## Chlorine-doped crystals that contain oxygen: calculated change in volume per atom and maximum gap near the Fermi level

For 9 chlorine-doped crystals that contain oxygen I computed change in volume per atom and maximum gap near the Fermi level at the r2SCAN level in the unnamed code. The table gives the values.

| crystal | crystal structure | defect | change in volume (%) | max. gap near the Fermi level (eV) |
|---|---|---|---|---|
| Na2SO4 | Fddd | Cl-doped, cell of 28 atoms | 10.6 | 3.00 |
| TiO2 | Pbcn | Cl-doped, cell of 24 atoms | 6.2 | 2.63 |
| LuScSi2O7 | C2 | Cl-doped, cell of 33 atoms | 5.2 | 4.90 |
| ZnAg2SiO4 | Pc | Cl-doped, cell of 32 atoms | 4.4 | 0.96 |
| MgCr2O4 | I4_1/amd | Cl-doped, cell of 28 atoms | 4.1 | 1.95 |
| ZrO2 | rutile | Cl-doped, cell of 24 atoms | 3.9 | 3.88 |
| In2O3 | Pbcn | Cl-doped, cell of 40 atoms | 3.7 | 1.40 |
| CaTiGeO5 | C2/c | Cl-doped, cell of 32 atoms | 3.3 | 2.99 |
| Ba2I2O | Ibam | Cl-doped, cell of 50 atoms | 1.2 | 3.37 |

In this table, knowing the change in volume per atom of a crystal tells me little about its maximum gap near the Fermi level. The largest change in volume per atom in the table belongs to Cl-doped Na2SO4 (10.6 %), the smallest to Cl-doped Ba2I2O (1.2 %).